Using VASP 6.6.1, the band gaps of 6 crystals of space group I4/mcm were calculated with mBJ. The results are set out in the table below. The crystal structures had been relaxed beforehand with another method, r2SCAN. The mean atomic mass follows from the formula of each crystal and is not among the calculated results.

| crystal | mean atomic mass (u) | band gap (eV) |
|---|---|---|
| YScO3 | 36.37 | 4.17 |
| CaTiO3 | 27.19 | 3.27 |
| KInTe2 | 102.28 | 1.65 |
| Tl3SeO4F | 86.12 | 3.99 |
| TlS | 118.22 | 1.16 |
| InTlSe2 | 119.29 | 1.36 |

As a rule, though not always, the crystals whose mean atomic mass is higher are those whose band gap is smaller. An exception is YScO3: its mean atomic mass is higher than that of CaTiO3 (36.37 u against 27.19 u), yet its band gap is larger (4.17 eV against 3.27 eV).